**Minimum direct gaps of crystals that contain titanium**

For this report, 12 crystals that contain titanium were studied. Their minimum direct gaps, as calculated with HSEsol in the unnamed code, are shown in the table. Before these calculations, the crystal structures were relaxed with r2SCAN, which is another method. The column with the mean atomic mass follows from the formula alone and is not a calculated result.

| crystal | structure | minimum direct gap (eV) | mean atomic mass (u) |
|---|---|---|---|
| ZrTi2Pb3O9 | Cmmm | 3.3 | 64 |
| Ba2TiPbO6 | Amm2 | 2.4 | 63 |
| BaSrTiPbO6 | Pmm2 | 3.2 | 58 |
| Sr2HfTiO6 | Amm2 | 4.6 | 50 |
| LiTiSnBiO6 | R3 | 3.6 | 48 |
| ZrHfTi2O8 | C2/m | 4.0 | 41 |
| Y2TiSiO7 | Cm | 6.2 | 33 |
| TiZnO3 | R-3 | 4.8 | 32 |
| SrTiAl2O6 | I-42m | 3.1 | 29 |
| Ti2AlCuO6 | R3 | 2.3 | 28 |
| TiO2 | Pnma | 3.4 | 27 |
| TiSiO4 | C2 | 5.4 | 23 |

The largest minimum direct gap is found for Y2TiSiO7 and the smallest for Ti2AlCuO6, with values of 6.2 eV and 2.3 eV. Knowing the minimum direct gap of a crystal here does not say much about its mean atomic mass.